Computed effective hole mass and minimum direct gap for crystals of space group Immm

Each row is one of 7 crystals of space group Immm, and the columns give its effective hole mass and minimum direct gap as calculated with LAK using VASP. Before these calculations, the structures had been relaxed with a different method, r2SCAN.

```
crystal  hole mass (mₑ)  minimum direct gap (eV)
CdPb2S3            0.35                      1.9
Sc4AlN5            0.40                      1.4
Y2Se3              0.44                      2.4
ZrGe3O8            1.60                      2.6
ZrSi3O8            1.63                      3.9
ZrHf3O8            1.95                      4.4
ZrTi3O8            2.17                      2.6
```

In most cases a crystal with a larger effective hole mass than another also has a larger minimum direct gap. An exception is ZrTi3O8: its effective hole mass is larger than that of ZrSi3O8 (2.17 mₑ against 1.63 mₑ), yet its minimum direct gap is smaller (2.6 eV against 3.9 eV). The 4 crystals that contain oxygen have a mean minimum direct gap of 3.4 eV, the others one of 1.9 eV. ZrGe3O8 and ZrSi3O8 have nearly the same effective hole mass (1.60 mₑ and 1.63 mₑ), but their minimum direct gap differs clearly: 2.6 eV against 3.9 eV.